The values in the table below are the formation energy, mean nearest-neighbour distance and density of 14 crystals that contain silver, calculated with PBEsol using VASP. The mean atomic mass follows from the formula of each crystal and is not one of the calculated results.

```
crystal,formation energy (eV/atom),mean atomic mass (u),mean nearest-neighbour distance (Å),density (g/cm³)
Y2CuAgO4 (P-6m2),-2.399,51.65,2.005,5.498
MgAg2SnS4 (Ama2),-0.536,60.87,2.436,4.348
Cs2TiAg2S4 (P4_2/mcm),-1.049,73.07,2.616,4.564
NiCuAgSn (Pmn2_1),-0.018,87.20,2.618,9.774
Al3Cu3AgPt5 (P2/m),-0.612,112.90,2.622,13.581
Ni2Cu3Ag4Sn3 (P3m1),0.073,91.30,2.638,9.738
AlCdAgTe3 (Cm),-0.306,105.01,2.666,5.558
NiAgAu2Sn4 (P2/m),-0.182,129.42,2.675,10.311
Zr4Ag4Si5Ge3 (I-42m),-0.452,72.17,2.691,7.071
AgSbS2 (I4_1/amd),-0.178,73.44,2.708,6.021
ZnAg2Pt (P4/mmm),-0.003,119.05,2.721,12.747
CuAg6Pt7 (Amm2),-0.024,148.31,2.736,16.034
Cu5Ag4Sn2Sb (Cm),0.066,92.37,2.738,9.602
EuAg3Au2 (Cmmm),-0.296,144.92,2.841,11.888
```

The density ranges from 4.348 g/cm³ for MgAg2SnS4 up to 16.034 g/cm³ for CuAg6Pt7. The mean atomic mass and the density broadly go together here, so that a higher mean atomic mass usually comes with a higher density.

An example that does not follow the pattern is AlCdAgTe3, whose mean atomic mass of 105.01 u exceeds the 87.20 u of NiCuAgSn, while the density of AlCdAgTe3 (5.558 g/cm³) is lower than that of NiCuAgSn (9.774 g/cm³). Although the atoms of AlCdAgTe3 are heavier than those of NiCuAgSn, AlCdAgTe3 is less dense. The reason is the volume per atom: 31.37 Å³ for AlCdAgTe3 against 14.82 Å³ for NiCuAgSn. Density is mean atomic mass over volume per atom, so the extra room more than makes up for the heavier atoms. Among the crystals that contain platinum, of which there are 3, the mean density comes to 14.121 g/cm³. The other crystals have a mean of 7.670 g/cm³.